The following table holds band gaps of 9 crystals of space group R-3m, as computed with r2SCAN+D3(BJ) in GPAW 26.7.0. Before these calculations, another method, PBEsol, relaxes the crystal structures. Mean atomic mass needs no calculation. The formula fixes it.

| crystal | band gap (eV) | mean atomic mass (u) |
|---|---|---|
| LiAlO2 | 7.40 | 16 |
| Na2Li2SO | 2.45 | 18 |
| Na2Li2SeO | 1.84 | 26 |
| Li3Ga2 | 0.00 | 32 |
| Na2Li2TeO | 1.13 | 34 |
| AlAgO2 | 1.94 | 42 |
| SrSi2 | 0.00 | 48 |
| Cu3AgO2 | 0.93 | 55 |
| Bi | 0.00 | 209 |

The band gap and the mean atomic mass tend to move in opposite directions: a larger band gap usually comes with a lower mean atomic mass. Not every pair follows the pattern. For AlAgO2 and Li3Ga2, the band gaps are 1.94 eV and 0.00 eV, so AlAgO2 has the larger band gap, yet the mean atomic masses are 42 u and 32 u, and the mean atomic mass of AlAgO2 is the higher one. Averaged over the 6 crystals that contain oxygen, the band gap is 2.62 eV, against 0.00 eV for the rest.

Some of these crystals exist only on paper, and calculations like these do not show which of them can be made.